# Crystals of space group P-3m1 that contain chlorine: electronic permittivity, static permittivity and birefringence

The table lists the electronic permittivity, static permittivity and birefringence of 7 crystals of space group P-3m1 that contain chlorine, calculated with PBEsol in Quantum ESPRESSO 7.5.

| crystal | electronic relative permittivity | static relative permittivity | birefringence, extraordinary less ordinary index |
|---|---|---|---|
| K2NaCl3 | 2.462 | 5.6 | 0.003 |
| Cs3BrCl2 | 2.555 | 6.0 | 0.000 |
| Rb3BrCl2 | 2.462 | 5.4 | -0.001 |
| K3BrCl2 | 2.466 | 5.3 | -0.003 |
| Na3BrCl2 | 2.708 | 6.1 | -0.006 |
| Li6NCl3 | 3.562 | 10.4 | -0.024 |
| Cs3As2Cl9 | 3.900 | 11.8 | -0.035 |

Where the electronic permittivity is higher, the static permittivity is mostly higher as well. The tendency fails for K3BrCl2 compared with K2NaCl3: electronic permittivity 2.466 against 2.462, yet static permittivity 5.3 against 5.6, so its static permittivity is lower despite its higher electronic permittivity. Cs3As2Cl9 has the highest static permittivity in the table (11.8), K3BrCl2 the lowest static permittivity (5.3). Mean static permittivity: 5.7 for the 4 crystals that contain bromine, 9.3 for the rest. Down the group, the static permittivity changes without a steady direction: Na3BrCl2 6.1, K3BrCl2 5.3, Rb3BrCl2 5.4, Cs3BrCl2 6.0.